For 18 films with (110) faces, the band gap, electron affinity and ionisation energy were calculated with PBEsol in VASP 6.6.1 and are given in the table.

```
crystal,crystal structure,film,band gap (eV),electron affinity (eV),ionisation energy (eV)
GeSn(110),zinc blende,"8.6 Å, H-capped",0.671,3.793,4.46
Ga5B2N7(110),–,"11 Å, B at the surface",1.305,4.948,6.25
CsCl(110),CsCl type,8.6 Å,4.372,1.042,5.41
MgO(110),rock salt,6.0 Å,1.982,2.762,4.74
Sc4AlN5(110),I4/mmm,4.4 Å,0.683,2.791,3.47
SiTe2(110),I-42d,6.7 Å,1.008,4.147,5.16
AlN(110),zinc blende,6.2 Å,2.494,3.307,5.80
SiGe2Sn(110),I-42d,"10.3 Å, H-capped",0.853,3.605,4.46
SnS2(110),I-42d,8.1 Å,1.616,4.886,6.50
Ga5In2N7(110),–,"11 Å, In at the surface",0.212,4.528,4.74
ZnSiAs2(110),I-42d,4.0 Å,1.169,4.364,5.53
GeSe2(110),I-42d,8.1 Å,1.453,4.579,6.03
AlGaInP3(110),C222_1,15.9 Å,0.705,4.423,5.13
Cs2PtBr6(110),–,"8 Å, Br at the surface",1.629,4.743,6.37
YSc4N5(110),I4/m,10.2 Å,0.458,3.434,3.89
RbI(110),CsCl type,15.4 Å,3.188,1.778,4.97
CuCl(110),–,"9 Å, Cl at the surface",1.135,4.114,5.25
K3Sb(110),Fm-3m,5.9 Å,0.234,2.023,2.26
```

SnS2(110) has the highest ionisation energy in the set, 6.50 eV, while K3Sb(110) has the lowest ionisation energy, 2.26 eV. A higher ionisation energy mostly goes with a larger band gap in this table. Ga5B2N7(110) and RbI(110) are one exception to this tendency: Ga5B2N7(110) has the higher ionisation energy (6.25 eV against 4.97 eV), yet its band gap is smaller (1.305 eV against 3.188 eV). A similar exception appears for SnS2(110) relative to CsCl(110). Its ionisation energy is higher (6.50 eV against 5.41 eV), while its band gap is smaller (1.616 eV against 4.372 eV).